# Crystals that contain zirconium: density, formation energy and volume per atom

Listed are 9 crystals that contain zirconium with their density, formation energy and volume per atom, all computed at the PBEsol level in VASP.

```
crystal            density (g/cm³)  formation energy (eV/atom)  volume per atom (Å³)
Zr3WO8 (P1)                   7.17                       -3.05                 11.30
Zr2HfN3 (Cmmm)                9.57                       -1.97                 11.65
ZrO (rock salt)               7.60                       -2.47                 11.71
ZrHf2Sn3N8 (C2/m)             8.22                       -0.82                 13.22
YbZrWO6 (P4mm)                7.45                       -2.98                 13.47
ZrTa5NiGe2 (Amm2)            13.31                       -0.33                 16.64
Zr2TaAu (Ama2)               12.17                       -0.29                 19.12
ZrTi3S8 (Cm)                  3.35                       -1.25                 20.27
Zr2NbGe2C (I-4m2)             5.47                        0.24                 21.87
```

The largest volume per atom belongs to Zr2NbGe2C (21.87 Å³), the smallest volume per atom to Zr3WO8 (11.30 Å³). A larger volume per atom tends to go with a higher formation energy. Against this, YbZrWO6 has a larger volume per atom than Zr2HfN3 (13.47 Å³ against 11.65 Å³) but a lower formation energy (-2.98 eV/atom against -1.97 eV/atom).